## Ionisation energy and electron affinity for films with (001) faces

Here we collect 9 films with (001) faces. For each one the table gives the ionisation energy and electron affinity, calculated with r2SCAN using GPAW 26.7.0.

```
crystal      crystal structure             film  ionisation energy (eV)  electron affinity (eV)
AlN(001)             rock salt           10.1 Å                    4.92                    1.09
Li4PH(001)              I4_1/a           15.1 Å                    3.48                    1.78
SrS(001)             rock salt           14.9 Å                    4.76                    1.80
Ge(001)                diamond  5.7 Å, H-capped                    5.28                    3.00
SiGeO4(001)               P2/c            4.7 Å                    8.14                    3.43
SiO2(001)                 C2/c           10.3 Å                    6.99                    4.29
BiVO4(001)              I4_1/a           11.6 Å                    7.49                    4.96
CuP2(001)               P2_1/c           13.7 Å                    5.40                    5.26
GeO2(001)             P4_12_12           10.8 Å                    8.36                    5.59
```

- The ionisation energy ranges from 3.48 eV for Li4PH(001) up to 8.36 eV for GeO2(001).
- On the whole, a larger electron affinity goes with a higher ionisation energy in this table. Expect some exceptions.
- The tendency does not hold for CuP2(001) and SiGeO4(001). The electron affinity of CuP2(001) is 5.26 eV and that of SiGeO4(001) is 3.43 eV, but the ionisation energy of CuP2(001) (5.40 eV) is lower than that of SiGeO4(001) (8.14 eV).